Computed with PBEsol (VASP): shear modulus, volume per atom and elastic constant C13 for 12 crystals of space group P-4m2.

| crystal | shear modulus (GPa) | volume per atom (Å³) | C13 (GPa) |
|---|---|---|---|
| YAlN2 | 38.05 | 13.864 | 131 |
| AlBP2 | 74.47 | 15.706 | 74 |
| LiAgGeN2 | 57.27 | 11.853 | 70 |
| Zr3HfO8 | 75.00 | 11.020 | 67 |
| Zr2GaSb3 | 71.03 | 21.915 | 57 |
| Mg3HgS4 | 17.31 | 23.225 | 52 |
| In3AuP2Te2 | 20.25 | 28.866 | 49 |
| SiGe3 | 53.36 | 21.983 | 48 |
| Al2Ga2SbAs3 | 37.16 | 24.346 | 48 |
| Na3Ag3I2O2 | 15.86 | 19.319 | 39 |
| MgZnCd2Te4 | 15.20 | 32.361 | 36 |
| AlInBi2 | 17.17 | 34.862 | 31 |

Zr3HfO8 tops the table in shear modulus with 75.00 GPa, while MgZnCd2Te4 sits at the bottom with 15.20 GPa. A higher shear modulus usually goes with a higher elastic constant C13.

Zr3HfO8 breaks the pattern relative to YAlN2, with a higher shear modulus (75.00 GPa vs 38.05 GPa) but a lower elastic constant C13 (67 GPa vs 131 GPa). SiGe3 is likewise an exception. Compared with Mg3HgS4, it has the higher shear modulus (53.36 GPa against 17.31 GPa), while its elastic constant C13 (48 GPa) is lower than that of Mg3HgS4 (52 GPa).